## Calculated densities of states near the Fermi level of crystals of four elements

For 17 crystals of four elements, the densities of states near the Fermi level have been calculated with PW91, using SIESTA. The results are collected in the table below. Prior to these calculations, the crystal structures had been relaxed with PBE. It should be stated that the mean atomic mass follows from the formula alone and is not a calculated quantity.

| crystal | DOS within 0.2 eV of the Fermi level (states/eV per atom) | mean atomic mass (u) |
|---|---|---|
| AlGaAsN (P3m1) | 0.14 | 46 |
| La2TiRuO6 (P4/mmm) | 0.25 | 52 |
| La2ScTiO6 (P4/mmm) | 0.44 | 47 |
| VWPC (R3m) | 0.52 | 69 |
| Ba2Pd4Bi3P (P4mm) | 0.55 | 136 |
| TiGaNiCu (P4mm) | 0.52 | 60 |
| TiCdNiCu (P4mm) | 0.47 | 71 |
| CaLu2ZrCu4 (R-3m) | 0.76 | 92 |
| Sr2ZrNbO6 (P4/mmm) | 0.23 | 46 |
| TiVMoC2 (R3m) | 0.42 | 44 |
| Sr2TiNbO6 (P4/mmm) | 0.20 | 41 |
| TaNbSiC (P4/mmm) | 0.52 | 78 |
| TaSi3Ge2C2 (Pm) | 0.17 | 54 |
| Zn3AlPt3Ge (Amm2) | 0.35 | 110 |
| ZrHfCo4Si4 (Cmmm) | 0.54 | 62 |
| TaCrMoC3 (P3m1) | 0.45 | 61 |
| ZrHfTiN3 (P3m1) | 0.35 | 60 |

- Crystals with a higher density of states near the Fermi level tend to have a higher mean atomic mass as well, although the relation is not strict.
- This does not hold for TiGaNiCu and Zn3AlPt3Ge. The density of states near the Fermi level is 0.52 states/eV per atom for TiGaNiCu and 0.35 states/eV per atom for Zn3AlPt3Ge, while the mean atomic mass is 60 u and 110 u, so the mean atomic mass of TiGaNiCu is lower.
- A similar departure is observed when TiVMoC2 is compared with TaSi3Ge2C2. The density of states near the Fermi level is higher for TiVMoC2 (0.42 states/eV per atom) than for TaSi3Ge2C2 (0.17 states/eV per atom), whereas the mean atomic mass of TiVMoC2 (44 u) is lower than that of TaSi3Ge2C2 (54 u).
- For the 3 entries that contain copper, the mean density of states near the Fermi level amounts to 0.58 states/eV per atom, as against 0.37 states/eV per atom for the remainder.

These calculations leave open whether all of the crystals can actually be made, and some of them have so far existed only on paper.